# Calculated lattice parameter c, formation energy, density and mean nearest-neighbour distance for crystals of space group P4/nmm that contain oxygen

Below are calculated values of the lattice parameter c, formation energy, density and mean nearest-neighbour distance for 6 crystals of space group P4/nmm that contain oxygen, obtained with PBE+D4 in CP2K.

| crystal | c (Å) | formation energy (eV/atom) | density (g/cm³) | mean nearest-neighbour distance (Å) |
|---|---|---|---|---|
| NaBiTeO | 10.21 | −0.77 | 6.9 | 2.7137 |
| Sb2S2O | 13.40 | −0.63 | 5.3 | 2.4509 |
| AgBiTeO | 10.05 | −0.63 | 9.0 | 2.6462 |
| InBiTeO | 11.27 | −0.55 | 8.1 | 2.7675 |
| Sb2Se2O | 14.02 | −0.51 | 6.3 | 2.5359 |
| Sb2Te2O | 15.26 | −0.35 | 6.5 | 2.6694 |

Of all the crystals listed, Sb2Te2O has the largest lattice parameter c (15.26 Å) and AgBiTeO the smallest (10.05 Å). As a rule, though not in every case, the crystals with a higher formation energy are also those with a larger lattice parameter c. AgBiTeO and NaBiTeO go against this tendency: with a formation energy of −0.63 eV/atom, AgBiTeO exceeds NaBiTeO (−0.77 eV/atom) in this respect, yet its lattice parameter c, 10.05 Å, is smaller than that of NaBiTeO, 10.21 Å. The lattice parameter c grows steadily along Sb2S2O 13.40 Å, Sb2Se2O 14.02 Å, Sb2Te2O 15.26 Å, as one element is replaced by the next heavier member of its group. These calculations do not establish that all the crystals can be made, and some of them exist only on paper.